Here we collect the minimum direct gaps of 14 crystals of space group R-3m. The values come from calculations with LDA, run in GPAW. Before these calculations, the structures were relaxed with a different method, r2SCAN. The mean atomic mass comes from the chemical formula, not from the calculations.

| crystal | mean atomic mass (u) | minimum direct gap (eV) |
|---|---|---|
| SrPbTe2 | 137.5 | 1.42 |
| NaLaTe2 | 104.3 | 2.10 |
| CsYSe2 | 94.9 | 2.27 |
| SrMgTe2 | 91.8 | 1.81 |
| Sr2TeS | 83.7 | 2.19 |
| Ba2NCl | 81.0 | 0.94 |
| LaAgO2 | 69.7 | 3.02 |
| NaTaN2 | 58.0 | 1.81 |
| YAgO2 | 57.2 | 3.04 |
| ScAgO2 | 46.2 | 2.68 |
| AlAgO2 | 41.7 | 2.76 |
| SiGe5N8 | 35.9 | 2.08 |
| SnSiO4 | 35.1 | 2.72 |
| MgCN2 | 16.1 | 1.05 |

We find no clear link between the minimum direct gap and the mean atomic mass here. NaLaTe2 and SiGe5N8 have nearly the same minimum direct gap, 2.10 eV and 2.08 eV. Their mean atomic mass differs clearly: 104.3 u against 35.9 u.